Table of density of states near the Fermi level and surface energy for films with (100) faces

Listed below are 7 films with (100) faces with their density of states near the Fermi level and surface energy, all calculated in the unnamed plane-wave code with PBE.

| crystal | crystal structure | film | DOS within 0.2 eV of the Fermi level (states/eV per atom) | surface energy (J/m²) |
|---|---|---|---|---|
| WAs2(100) | C2/m | 4.0 Å | 0.60 | 1.141 |
| MgIn3(100) | I4/mmm | 9.2 Å | 0.50 | 0.448 |
| ZrTi2O(100) | Cmmm | 11.7 Å | 0.98 | 1.770 |
| Cu3Se2(100) | P-42_1m | 12.8 Å | 0.73 | 0.884 |
| TiAl2(100) | Cmmm | 9.8 Å | 0.68 | 1.740 |
| Ta4NbC5(100) | C2/m | 13.7 Å | 0.29 | 3.271 |
| SrCu2O3(100) | Pmmn | 9.9 Å | 0.63 | 0.773 |

The surface energy and the density of states near the Fermi level vary here without a clear connection.